**Films that contain platinum: work function and density of states near the Fermi level**

Below are the work function and density of states near the Fermi level for 11 films that contain platinum. I computed every value with PBEsol in SIESTA.

```
crystal	crystal structure	film	work function (eV)	DOS within 0.2 eV of the Fermi level (states/eV per atom)
AuPt(11-20)	R-3m	5.6 Å	5.1	0.983
TiPt3(111)	Cu3Au type	6.8 Å	5.1	0.669
PdPtSi2(010)	Pmn2_1	11.1 Å	4.9	0.304
Al4CoPtRu2(110)	P4/mmm	10.5 Å	4.8	0.633
Ni2PtSi3(001)	–	8 Å, Pt at the surface	4.6	0.377
NiPtGe2(010)	P2_1/m	5.4 Å	4.6	0.543
PtSn(11-20)	NiAs type	4.1 Å	4.5	0.520
Ta10CoPtMo8(110)	–	9 Å, Pt at the surface	4.5	0.745
SrPtGe3(100)	I4mm	9.0 Å	3.9	0.358
Sc2Pt3Si2(010)	–	13 Å, Sc at the surface	3.4	0.403
Zr2NiPt(001)	–	8 Å, Ni at the surface	3.2	0.952
```

The density of states near the Fermi level runs from 0.304 states/eV per atom for PdPtSi2(010) up to 0.983 states/eV per atom for AuPt(11-20). Sorting by the work function does not bring the density of states near the Fermi level into any recognisable order. I split the table: the 3 crystals that contain silicon average 0.361 states/eV per atom in density of states near the Fermi level, the remaining ones 0.675 states/eV per atom.